## The band gaps of crystals of space group I-4 from calculation

For 9 crystals of space group I-4, the band gaps were computed with VASP using LDA. The values are collected in the table below. Geometries were taken from an earlier relaxation with PBE. Only the mean atomic mass is independent of the calculations. It is obtained from the formula of each crystal. These results do not settle whether every crystal in the list can be made, and some of them have been described only on paper.

| crystal | band gap (eV) | mean atomic mass (u) |
|---|---|---|
| SiGeO4 | 4.308 | 27.45 |
| Al2CuAgSe4 | 0.727 | 67.66 |
| SnO2 | 2.118 | 50.24 |
| HfGe2SnO8 | 2.013 | 47.54 |
| ZrHfGe2O8 | 3.707 | 45.25 |
| HfTiGe2O8 | 2.525 | 41.63 |
| KIn2AgSe4 | 0.380 | 86.56 |
| ZrHfTi2O8 | 3.024 | 41.12 |
| LiGeBO4 | 4.365 | 22.05 |

- Crystals with a larger band gap tend to have a lower mean atomic mass.
- Counter to this trend, the band gap of SnO2 (2.118 eV) is larger than that of HfGe2SnO8 (2.013 eV), and yet the mean atomic mass of SnO2 (50.24 u) is higher than that of HfGe2SnO8 (47.54 u).
- The band gap ranges from 0.380 eV for KIn2AgSe4 to 4.365 eV for LiGeBO4.